## Table of volume per atom, density and band gap for crystals of space group P3m1

The following table holds the volume per atom, density and band gap of 16 crystals of space group P3m1. The values come from calculations in CP2K with LDA. The calculations do not determine the mean atomic mass, which the formula gives.

| crystal | volume per atom (Å³) | mean atomic mass (u) | density (g/cm³) | band gap (eV) |
|---|---|---|---|---|
| Si3Ge2PbC2 | 15.7 | 57.6 | 6.084 | 0.00 |
| Si3Sn2C | 20.0 | 55.6 | 4.624 | 0.00 |
| InGe2SbTe5 | 28.3 | 113.3 | 6.649 | 0.00 |
| AlGa3PN3 | 13.0 | 38.6 | 4.948 | 0.00 |
| AlGa2SbAs2 | 24.1 | 73.0 | 5.023 | 0.00 |
| ZrSnTe2S2 | 25.4 | 88.2 | 5.764 | 0.00 |
| Bi3Te2Se | 31.4 | 160.2 | 8.476 | 0.16 |
| SiGe15 | 21.6 | 69.8 | 5.358 | 0.18 |
| Mo2Te3Se | 23.4 | 108.9 | 7.727 | 0.48 |
| Al6In2Te2Se3S3 | 25.2 | 61.2 | 4.035 | 0.70 |
| MgZn3Se4 | 22.8 | 67.0 | 4.889 | 1.34 |
| Zn3CdS4 | 20.0 | 54.6 | 4.531 | 1.43 |
| ScAl2InN4 | 12.3 | 33.7 | 4.542 | 1.69 |
| Mg3ZnO4 | 11.7 | 25.3 | 3.585 | 1.95 |
| Ti2SiPbO8 | 23.3 | 38.3 | 2.728 | 2.16 |
| Si3CO8 | 14.9 | 18.7 | 2.087 | 5.33 |

Crystals with a higher density tend to have a smaller band gap. The tendency does not hold for Mo2Te3Se compared with Si3Sn2C. Although the density of Mo2Te3Se is higher, at 7.727 g/cm³ against 4.624 g/cm³, its band gap of 0.48 eV is larger than the 0.00 eV of Si3Sn2C. The 3 crystals that contain oxygen have a mean band gap of 3.15 eV, the others a mean of 0.46 eV. With LDA, calculated band gaps tend to fall short of measured ones. These results do not establish that all listed crystals can be made, and some of them are known only on paper.